## A table of volume per atom, band gap and formation energy for crystals of space group P1

Calculations with PBE+D3(BJ), carried out in VASP, give the volume per atom, band gap and formation energy of the 6 crystals of space group P1 listed below.

```
crystal     volume per atom (Å³)  band gap (eV)  formation energy (eV/atom)
SbAs3P4                     20.5           0.00                        0.08
SeS                         23.9           1.14                       -0.02
SbI3Cl3F5                   26.9           1.41                       -1.26
SnSeS                       24.1           0.73                       -0.44
ZrHfBr6Cl2                  31.2           2.86                       -1.71
NbWMo2O8                    11.6           0.00                       -2.01
```

In most cases, a crystal with a larger band gap also has a larger volume per atom. An exception to the tendency is found in SeS and SnSeS, where the band gap is larger for SeS (1.14 eV versus 0.73 eV) while the volume per atom of SeS is smaller (23.9 Å³ versus 24.1 Å³).